Computed distance to the site's neighbours and maximum atomic spin moment for a set of point defects in crystals that contain indium

Here you find 10 point defects in crystals that contain indium with their distance to the site's neighbours and maximum atomic spin moment, each calculated with PBEsol in the unnamed plane-wave code.

\begin{tabular}{lrrrr}
\hline
crystal & crystal structure & defect & mean distance to neighbours (Å) & max. spin moment of an atom (μB) \\
\hline
CrIn2TeO8 & Cmmm & Br-doped, cell of 24 atoms & 2.3221 & 2.1 \\
InCuSe2 & I-42d & 25\% Ti & 2.4689 & 0.7 \\
In2CS & P3m1 & Ti-doped, +1\% biaxial strain in the (0001) plane, cell of 36 atoms & 1.9268 & 0.4 \\
InBO3 & R-3c & N-doped, cell of 40 atoms & 1.4499 & 0.4 \\
In2Si2O7 & C2/m & B-doped, cell of 44 atoms & 1.4830 & 0.4 \\
InNi3 & Cu3Au type & Al-doped, cell of 32 atoms & 2.5236 & 0.3 \\
In2Se3 & – & As-doped, sheet, cell of 30 atoms & 2.6985 & 0.3 \\
ScInSi2O7 & C2 & Sn-doped, cell of 44 atoms & 2.2450 & 0.2 \\
In2O3 & R-3c & 3.57\% Li & 2.2546 & 0.2 \\
InCuO2 & R-3m & Zn-doped, cell of 28 atoms & 2.1282 & 0.1 \\
\hline
\end{tabular}

The maximum atomic spin moment is largest for Br-doped CrIn2TeO8, at 2.1 μB, and smallest for Zn-doped InCuO2, at 0.1 μB. In this table the maximum atomic spin moment does not follow the distance to the site's neighbours in any clear way.